**Calculated maximum atomic spin moment and gap between filled and empty levels of point defects in crystals that contain hafnium**

The following table holds calculated values of the maximum atomic spin moment and gap between filled and empty levels for 6 point defects in crystals that contain hafnium. The calculations were done with r2SCAN in the unnamed plane-wave code. The calculations were done on structures that had previously been relaxed with PBEsol.

| crystal | crystal structure | defect | max. spin moment of an atom (μB) | gap between filled and empty levels (eV) |
|---|---|---|---|---|
| HfTiO4 | P2_1 | 12.5% Nb | 0.17 | 0.0 |
| ZrHf3O8 | Pmm2 | In-doped, cell of 24 atoms | 0.15 | 0.0 |
| HfSnO4 | P-42_1m | Sn vacancy, cell of 47 atoms | 0.49 | 0.0 |
| Zr3HfS8 | P1 | Zr vacancy (site 1 of 3), cell of 23 atoms | 0.44 | 0.0 |
| HfTiV2O8 | Cm | V vacancy (5-fold site), cell of 35 atoms | 0.58 | 0.6 |
| HfSiO4 | P2_1 | Fe-doped, cell of 24 atoms | 2.88 | 1.5 |

The gap between filled and empty levels and the maximum atomic spin moment broadly rise together: the crystals with a larger gap between filled and empty levels mostly have a larger maximum atomic spin moment.